Table of formation energies for crystals that contain tantalum

Below are 14 crystals that contain tantalum. Their formation energies were computed at the r2SCAN level with the unnamed plane-wave code. The calculations do not produce the mean atomic mass. That value is fixed by the composition of each crystal.

| crystal | structure | formation energy (eV/atom) | mean atomic mass (u) |
|---|---|---|---|
| Ta2HgMo | Heusler | 0.2961 | 165 |
| TaNbSb2O10 | Pm | −2.1640 | 48 |
| TaNbCN | R3m | −0.9556 | 75 |
| Ta3WMoC5 | Imm2 | −0.3784 | 88 |
| TaAl3Ag2 | P4mm | 0.0030 | 80 |
| Hf2TaWN2 | P4mm | −0.5276 | 125 |
| Ti2TaPt3Rh6 | Pmm2 | −0.7812 | 123 |
| HfTa2Nb2N5 | R3m | −1.2118 | 80 |
| TaBiO4 | Cmmm | −2.2342 | 76 |
| Ta3NbSe8 | C2/m | −0.7487 | 106 |
| TaAlO4 | Pc | −3.1684 | 45 |
| SrTaZnO4 | I4mm | −2.4901 | 57 |
| ScTaC2 | R-3m | −0.8933 | 62 |
| TaNbMoC3 | I4mm | −0.4528 | 68 |

A tendency appears when we sort by the formation energy. As the formation energy becomes higher, the mean atomic mass mostly becomes higher. TaAl3Ag2 and Ti2TaPt3Rh6 run against this tendency. Although TaAl3Ag2 has the higher formation energy (0.0030 eV/atom, compared with −0.7812 eV/atom for Ti2TaPt3Rh6), its mean atomic mass of 80 u is lower than the 123 u of Ti2TaPt3Rh6.

The formation energy ranges from −3.1684 eV/atom for TaAlO4 to 0.2961 eV/atom for Ta2HgMo. So Ta2HgMo has the highest value, and TaAlO4 has the lowest. Some crystals here contain oxygen, namely 4 of them. Their formation energy averages −2.5142 eV/atom. The rest average −0.5650 eV/atom.